The following table collects the calculated distance to the site's neighbours and change in volume per atom of 7 point defects in crystals that contain cadmium. The calculations were carried out in UPET 0.3.1 at the PET-MAD-S 1.6 level.

| crystal | crystal structure | defect | mean distance to neighbours (Å) | change in volume (%) |
|---|---|---|---|---|
| CdZnS2 | P3m1 | 25% I | 2.8607 | 15.84 |
| Cd2SnSe2S | P3m1 | 25% Ga | 2.7630 | −1.74 |
| ZnCdTeSe | Cm | 16.7% Al | 2.5958 | 0.84 |
| Mg2BeCd2Te5 | R3m | As-doped, cell of 30 atoms | 2.5237 | −1.57 |
| ZnCdO2 | R-3m | Au-doped, cell of 28 atoms | 2.2637 | 2.58 |
| CdSiP2 | I-42d | 10% B | 2.0205 | −2.06 |
| MgZn2CdO4 | Pm | B-doped, cell of 32 atoms | 1.5237 | −4.11 |

A larger distance to the site's neighbours goes, as a rule, with a larger change in volume per atom. A counterexample is provided by Cd2SnSe2S with 25% Ga and Au-doped ZnCdO2. The distance to the site's neighbours is 2.7630 Å for Cd2SnSe2S with 25% Ga and 2.2637 Å for Au-doped ZnCdO2, so that of Cd2SnSe2S with 25% Ga is larger. The change in volume per atom is −1.74 % for Cd2SnSe2S with 25% Ga and 2.58 % for Au-doped ZnCdO2, so that of Cd2SnSe2S with 25% Ga is smaller.